We calculate the band gap, ionisation energy and electron affinity of 7 films with (101) faces with PBEsol, using GPAW, and collect the results in the table below.

| crystal | crystal structure | film | band gap (eV) | ionisation energy (eV) | electron affinity (eV) |
|---|---|---|---|---|---|
| ZnGa2S4(101) | I-42m | 4.6 Å | 2.1 | 6.322 | 4.20 |
| Bi2SO2(101) | I4/mmm | 7.3 Å | 2.0 | 4.728 | 2.77 |
| SiGe2(101) | I4_1/amd | 3.9 Å, H-capped | 1.9 | 4.929 | 3.03 |
| RbK2In3Te6(101) | – | 8 Å, K at the surface | 1.4 | 4.779 | 3.41 |
| Ca4SiGe(101) | P4/mmm | 8.2 Å | 0.8 | 2.865 | 2.10 |
| Si2Sn(101) | I4_1/amd | 8.0 Å, H-capped | 0.7 | 4.439 | 3.74 |
| Pt3SeS2(101) | – | 9 Å, Se at the surface | 0.2 | 5.193 | 5.03 |

The electron affinity is largest for Pt3SeS2(101), at 5.03 eV, and smallest for Ca4SiGe(101), at 2.10 eV. The electron affinity and the ionisation energy tend to move together: where the electron affinity is larger, the ionisation energy is usually higher too. Si2Sn(101) departs from this tendency. Its electron affinity is larger than that of SiGe2(101) (3.74 eV against 3.03 eV), but its ionisation energy is lower (4.439 eV against 4.929 eV).